Gathered in the table are 20 crystals that contain chromium, together with their maximum atomic spin moments as calculated with VASP using r2SCAN. Before these calculations, all structures were relaxed using PBE+U. The mean atomic mass given in the table is not a calculated result but follows directly from the chemical formula.

| crystal | mean atomic mass (u) | max. spin moment of an atom (μB) |
|---|---|---|
| SrCr3Bi4O12 (Im-3) | 64 | 3.47 |
| La3CrO6 (Cmc2_1) | 56 | 2.73 |
| Ba3CrNiO6 (R-3c) | 56 | 2.23 |
| LaCrAgO4 (P4/nmm) | 52 | 2.40 |
| CrFe2Sb3O9 (C2/m) | 45 | 3.98 |
| Sr3CrCoO6 (R-3c) | 43 | 2.85 |
| CsCrMo2O8 (P-3m1) | 42 | 2.80 |
| YCrTeO6 (P-31c) | 40 | 2.85 |
| LiLuCr3O8 (P3m1) | 36 | 2.21 |
| Na3Cr6Ag2O12 (P-1) | 34 | 2.86 |
| K3CrNiO4 (Cmcm) | 32 | 2.96 |
| Cr3Co2O8 (P6_3mc) | 31 | 2.69 |
| CrSeO5 (P4/n) | 30 | 2.36 |
| Mg3Cr8NiO16 (Cm) | 29 | 2.86 |
| NaCr2O4 (Pnma) | 27 | 2.74 |
| Na2CrNiF7 (Imma) | 26 | 2.90 |
| LiCr3O6 (P2) | 26 | 2.69 |
| KNaCrF6 (P6_3mc) | 25 | 1.95 |
| MnCr3P4O16 (Pm) | 25 | 3.79 |
| Na2CrO3 (Fddd) | 24 | 2.12 |

No consistent connection between the mean atomic mass and the maximum atomic spin moment emerges from these data. At one end of the range of maximum atomic spin moments stands CrFe2Sb3O9 with 3.98 μB, at the other KNaCrF6 with 1.95 μB.